## Calculated minimum optical phonon frequency, maximum zone-centre phonon frequency without LO shift, mean nearest-neighbour distance and formation energy of crystals of three elements

Calculated values of the minimum optical phonon frequency, maximum zone-centre phonon frequency without LO shift, mean nearest-neighbour distance and formation energy are reported for 10 crystals of three elements. VASP was used throughout, with PBE+D3 as the method.

| crystal | structure | min. optical phonon at Γ (cm⁻¹) | max. phonon at Γ, no LO shift (cm⁻¹) | mean nearest-neighbour distance (Å) | formation energy (eV/atom) |
|---|---|---|---|---|---|
| B2PN | Cm | 281.1 | 1047.06 | 1.615 | −0.3978 |
| Mg3ZnO4 | Cmmm | 154.5 | 565.01 | 2.103 | −2.4606 |
| Al2SeS | P-6m2 | 23.3 | 477.42 | 2.389 | −0.8152 |
| GaInS2 | P6_3mc | 18.1 | 319.93 | 2.447 | −0.6295 |
| GaInSe2 | P6_3mc | 18.1 | 262.35 | 2.576 | −0.5429 |
| SiGeSn2 | P-4m2 | 56.6 | 317.54 | 2.644 | 0.0976 |
| Zn2CuAu | Heusler | 105.0 | 162.57 | 2.646 | −0.2457 |
| Zn2AgAu | Heusler | 84.8 | 135.37 | 2.734 | −0.2437 |
| CaAuBi | half-Heusler | 90.2 | 172.27 | 2.979 | −0.7140 |
| CaTlBi | half-Heusler | 78.5 | 119.16 | 3.226 | −0.3123 |

When the maximum zone-centre phonon frequency without LO shift is compared with the minimum optical phonon frequency, no clear pattern emerges.